For 17 films that contain tellurium, the table gives the electron affinity, ionisation energy and minimum direct gap. These values come from calculations with PBEsol, carried out in VASP. The geometry of each crystal comes from an earlier relaxation with PBE.

```
crystal,crystal structure,film,electron affinity (eV),ionisation energy (eV),minimum direct gap (eV)
Li6TeO6(10-11),R-3,15.0 Å,2.253,4.9,2.675
RbCuTe(100),P4/nmm,9.4 Å,2.278,2.9,0.667
TeO2(010),P2_12_12_1,7.7 Å,2.964,5.9,3.048
Na2Au2TeSe(010),Amm2,9.3 Å,3.238,5.2,2.074
Zn4CdTe5(100),I-4m2,4.4 Å,3.303,5.4,2.068
ZnTe(11-20),wurtzite,10.9 Å,3.552,5.3,1.787
TlAgTe(010),Pnma,9.9 Å,3.586,4.8,1.195
Sn4PbTe5(110),I4/mmm,12.9 Å,3.688,4.3,0.569
Cd5Te2Se2S(11-20),R3m,4.5 Å,3.781,5.7,1.935
Cd3Te2S(100),I-4m2,4.5 Å,3.811,5.4,1.589
P2Te3(010),Pnma,3.8 Å,3.851,5.0,1.286
In2TeS(100),Pmn2_1,8.5 Å,4.208,5.3,1.133
GeSnTeS(010),Cm,6.3 Å,4.211,4.7,0.934
Pb3Te2S(10-10),P-3m1,11.7 Å,4.225,4.6,0.464
Cd3TeSeS(100),Imm2,6.6 Å,4.240,5.4,1.172
Al2TeC(11-20),R3m,5.5 Å,4.241,4.4,0.197
Sc2GeTe4(100),I-4m2,8.9 Å,4.244,4.8,0.680
```

There is a tendency here: where the ionisation energy is higher, the minimum direct gap is mostly larger as well. The tendency does not always hold. For Cd3TeSeS(100) the ionisation energy is 5.4 eV, for Li6TeO6(10-11) it is 4.9 eV. The minimum direct gap of Cd3TeSeS(100) is 1.172 eV, which is smaller than the 2.675 eV of Li6TeO6(10-11). The largest minimum direct gap in the table belongs to TeO2(010), at 3.048 eV, and the smallest to Al2TeC(11-20), at 0.197 eV.